Crystals of space group R3m: elastic constant C11, elastic constant C12 and elastic constant C44

This table covers 7 crystals of space group R3m. It shows elastic constant C11, elastic constant C12 and elastic constant C44. These were computed with PET-OMat-S, using UPET.

\begin{tabular}{lrrr}
\hline
crystal & C11 (GPa) & C12 (GPa) & C44 (GPa) \\
\hline
CdSnSbP & 76 & 29.1 & 10.20 \\
Al3Ga2AsP4 & 146 & 46.2 & 41.39 \\
Al2Ni2Cu3 & 201 & 96.7 & 53.65 \\
Y4GaN5 & 163 & 88.2 & 22.36 \\
GaAlP2 & 152 & 46.5 & 43.38 \\
Ga7As5P2 & 124 & 36.6 & 35.48 \\
MgAlInO4 & 240 & 116.8 & 70.33 \\
\hline
\end{tabular}

Sorted by elastic constant C11, the crystals stand in exactly the same order as sorted by elastic constant C12. There is no exception. The elastic constant C12 ranges from 29.1 GPa for CdSnSbP to 116.8 GPa for MgAlInO4.